# Computed volume per atom, basal-plane product of resistivity and mean free path and c-axis Drude plasma energy for crystals of two elements

In the unnamed code, with r2SCAN, the volume per atom, basal-plane product of resistivity and mean free path and c-axis Drude plasma energy were calculated for 6 crystals of two elements, and the table reports the results.

```
crystal  structure  volume per atom (Å³)  basal-plane product of resistivity and mean free path (×10⁻¹⁶ Ω m²)  c-axis Drude plasma energy (eV)
AlPt          R-3m                14.794                                                               13.678                             9.01
TaMo        P4/mmm                16.725                                                                6.853                             5.44
MgPd3       I4/mmm                15.235                                                               16.178                             3.82
BaAu2       P6/mmm                28.401                                                               20.539                             3.19
CaSi2         R-3m                22.413                                                               50.614                             2.53
NbAs     NiAs type                17.824                                                               24.867                             2.36
```

Of all entries, BaAu2 shows the largest volume per atom and AlPt the smallest, with 28.401 Å³ and 14.794 Å³ respectively. Crystals with a larger volume per atom mostly have a lower c-axis Drude plasma energy. The tendency does not hold for BaAu2 and NbAs. Of the two, BaAu2 has the larger volume per atom (28.401 Å³ against 17.824 Å³), while its c-axis Drude plasma energy is higher: 3.19 eV against 2.36 eV.